**Computed minimum direct gap and effective electron mass of crystals that contain antimony**

The table below lists minimum direct gap and effective electron mass for 12 crystals that contain antimony, all calculated with PBEsol in GPAW. The geometries come from an earlier relaxation with PBE.

```
crystal     structure  minimum direct gap (eV)  electron mass (mₑ)
Ca2Li2SbAs       P4mm                     1.12                0.58
Sb2AsPO8           C2                     3.48                0.98
Ga5SbP4          Imm2                     0.49                0.07
Ru2Sb2TeS        P2_1                     0.80                0.62
Tl3BiSbCl9       P3m1                     2.65                0.94
Al2SbAs           R3m                     0.32                0.08
GaBSbAs           R3m                     0.70                0.30
Al5Sb2As2P       Imm2                     0.55                0.34
Al4Sb3As        P-43m                     0.81                0.17
PbSb2O6          R-3m                     2.12                2.52
K3BiSbCl9        P3m1                     2.74                0.91
ScSbTeS2         Imm2                     0.70                0.64
```

There is a clear tendency in the table for a larger minimum direct gap to come with a larger effective electron mass. Look at Al4Sb3As and ScSbTeS2 to see that the rule is not strict: Al4Sb3As has a larger minimum direct gap (0.81 eV against 0.70 eV), but a smaller effective electron mass (0.17 mₑ against 0.64 mₑ). A mean effective electron mass of 0.20 mₑ holds for the 3 crystals that contain aluminium, while the rest average 0.84 mₑ.